Calculated band gaps of crystals of three elements

For 18 crystals of three elements, the table gives the band gaps. These are calculated values, obtained with PBE+D3 in VASP 6.6.1. The structures used here come from an earlier relaxation with r2SCAN. Note that the mean atomic mass comes from the formula alone, not from the calculations.

| crystal | structure | band gap (eV) | mean atomic mass (u) |
|---|---|---|---|
| SiGe5N8 | Pm | 2.6 | 36 |
| AlIn2As3 | Pm | 0.3 | 80 |
| CsCu2Br3 | Cmcm | 1.5 | 83 |
| KHgAs | P6_3/mmc | 0.0 | 105 |
| Cu2GeSe3 | Imm2 | 0.0 | 73 |
| In2AsP | P2_13 | 0.0 | 84 |
| Li2SeO4 | P2_1/c | 4.4 | 22 |
| CuAu3Sn4 | P2/m | 0.0 | 141 |
| In2Ge2O7 | Fd-3m | 1.5 | 44 |
| Si3GeC6 | Cm | 0.0 | 23 |
| NaBF4 | Cmcm | 8.3 | 18 |
| CuAg2Sn | Pmn2_1 | 0.0 | 99 |
| GaIn4As5 | Imm2 | 0.0 | 90 |
| GaCuSe2 | I-42d | 0.2 | 73 |
| Al4GaSb5 | Imm2 | 0.9 | 79 |
| CaMg2Sb2 | P-3m1 | 0.8 | 66 |
| AlGa2As3 | Imm2 | 1.0 | 65 |
| KAgBr2 | P-3m1 | 2.3 | 77 |

In general, crystals with a higher mean atomic mass have a smaller band gap, although the relation is only approximate. Compare CsCu2Br3 and Si3GeC6. The mean atomic mass is higher for CsCu2Br3 (83 u against 23 u), but the band gap of CsCu2Br3 is larger (1.5 eV against 0.0 eV), contrary to the trend.